## Crystals that contain molybdenum: maximum atomic spin moment and density

This entry covers 6 crystals that contain molybdenum. Their maximum atomic spin moment and density were calculated with RPBE, using the unnamed code.

| crystal | max. spin moment of an atom (μB) | density (g/cm³) |
|---|---|---|
| CoMo (P4/mmm) | 1.880 | 9.429 |
| CoMo (CsCl type) | 1.636 | 9.306 |
| Ba2MnMoO6 (I4/mmm) | 4.112 | 6.004 |
| Ba2FeMoO6 (Fm-3m) | 3.585 | 6.265 |
| CoMo (R-3m) | 0.943 | 9.424 |
| Ba2CoMoO6 (Fm-3m) | 2.561 | 6.325 |

Sorting by maximum atomic spin moment roughly sorts by density in the opposite direction. The match is not exact. CoMo (P4/mmm) and CoMo (CsCl type) do not fit the tendency. The maximum atomic spin moment is 1.880 μB for CoMo (P4/mmm) and 1.636 μB for CoMo (CsCl type). The density is 9.429 g/cm³ for CoMo (P4/mmm) and 9.306 g/cm³ for CoMo (CsCl type), so the density of CoMo (P4/mmm) is higher.